Calculated values of elastic constants C12 follow for 9 crystals that contain gallium. Method: PET-MAD-S 1.6. Program: UPET 0.3.1. Note on the mass column: it is taken from the formula and was not calculated. The calculations say nothing about whether all these crystals can be made. Some exist only on paper.

```
crystal,mean atomic mass (u),C12 (GPa)
AlGa2N3 (P3m1),35,115.3
HfGaP2F (P-6m2),66,83.8
Ga2InSbN2 (P3m1),67,93.0
Y6GaInC2 (Fm-3m),74,42.3
AlGaMo6 (Pm-3),84,78.6
NaGaTe2 (I4/mcm),87,27.2
Ga4InSb4As (R3m),96,29.0
La2ZnGaAg4 (R-3m),106,76.0
GaIn6Sb7 (R3m),115,29.0
```

In most cases, a higher mean atomic mass goes with a lower elastic constant C12. Compare La2ZnGaAg4 and NaGaTe2. Mean atomic mass: 106 u and 87 u. Elastic constant C12: 76.0 GPa and 27.2 GPa. So La2ZnGaAg4 has the higher mean atomic mass but the higher elastic constant C12. The elastic constant C12 of AlGa2N3 is the highest in the set (115.3 GPa). The elastic constant C12 of NaGaTe2 is the lowest (27.2 GPa). For crystals that contain indium (4 of them), the average elastic constant C12 is 48.3 GPa. For the others it is 76.2 GPa.